# Ionisation energy, electron affinity and minimum direct gap of films with (010) faces

The numbers below are calculated, not measured. They give ionisation energy, electron affinity and minimum direct gap for 8 films with (010) faces, from PBE+D3(BJ) runs in GPAW. The structures were relaxed first, with PBE. These calculations used them as they were.

```
crystal         crystal structure    film  ionisation energy (eV)  electron affinity (eV)  minimum direct gap (eV)
Al2O3(010)                   Pnnm   9.7 Å                     7.4                   4.143                     3.24
ZnSiN2(010)                Pna2_1   9.5 Å                     6.0                   3.628                     2.61
Cu2ICl(010)                Pmc2_1   7.0 Å                     4.4                   2.724                     1.66
Sb4Te3Se3(010)               C2/m   4.2 Å                     4.9                   3.364                     1.59
NaBiS2(010)                  Fdd2   8.8 Å                     5.0                   3.783                     1.22
Al3GaAs3P(010)                 Cm  10.0 Å                     5.3                   4.451                     1.21
GeSnO4(010)              P2_12_12   7.7 Å                     7.2                   6.026                     1.16
Al4SbAsP2(010)                 Cm  10.1 Å                     5.2                   4.522                     0.91
```

Crystals with a larger electron affinity mostly have a smaller minimum direct gap. It's a tendency, not a rule. It doesn't hold for every pair. Al2O3(010) has an electron affinity of 4.143 eV and Sb4Te3Se3(010) one of 3.364 eV. Still, the minimum direct gap of Al2O3(010) (3.24 eV) is larger than that of Sb4Te3Se3(010) (1.59 eV).